Listed are 13 crystals of two elements with their densities of states near the Fermi level, as calculated with PBEsol in Elk 10.4.9. The crystal structures were relaxed beforehand with PBE. Unlike the other columns, the mean atomic mass comes from the formula alone.

```
crystal               mean atomic mass (u)  DOS within 0.2 eV of the Fermi level (states/eV per atom)
LaSb (rock salt)                    130.34                                                      0.141
LiAg (CsCl type)                     57.41                                                      0.298
HfN (rock salt)                      96.25                                                      0.315
NbH2 (fluorite)                      31.64                                                      0.332
TaB2 (P6/mmm)                        67.52                                                      0.340
In2Au (antifluorite)                142.20                                                      0.349
Hf2Ge (I4/mcm)                      143.20                                                      0.399
Ni3S2 (R32)                          48.04                                                      0.414
GeSn (I-4m2)                         95.67                                                      0.455
TaPd5 (F-43m)                       118.84                                                      0.512
InP (rock salt)                      72.90                                                      0.558
RhGe (CsCl type)                     87.77                                                      1.183
Ti3Pt (Pm-3n)                        84.67                                                      1.236
```

The density of states near the Fermi level is highest for Ti3Pt, at 1.236 states/eV per atom, and lowest for LaSb, at 0.141 states/eV per atom. The mean atomic mass varies without clear regard to the density of states near the Fermi level.